Calculations with PBEsol in FLEUR MaX-R8.1 supply the band gaps of 6 crystals of two elements, and these values make up the table below. The structures on which these results rest had been relaxed with HSE06 beforehand. The mean atomic mass in the table is not a result of the calculations. It follows directly from the chemical formula.

| crystal | band gap (eV) | mean atomic mass (u) |
|---|---|---|
| SiO2 (rutile) | 5.620 | 20.03 |
| ScN (P4_2/mnm) | 1.998 | 29.48 |
| CaS (P6_3/mmc) | 2.659 | 36.07 |
| Y2O3 (P-3m1) | 4.098 | 45.16 |
| ZnS (wurtzite) | 1.997 | 48.72 |
| CdS (P4_2/mnm) | 1.119 | 72.23 |

The mean atomic mass and the band gap tend to move in opposite directions: where the mean atomic mass is higher, the band gap is mostly smaller. The tendency does not hold in every case. Compare Y2O3 and ScN: the former has the higher mean atomic mass (45.16 u against 29.48 u), but its band gap is larger (4.098 eV against 1.998 eV).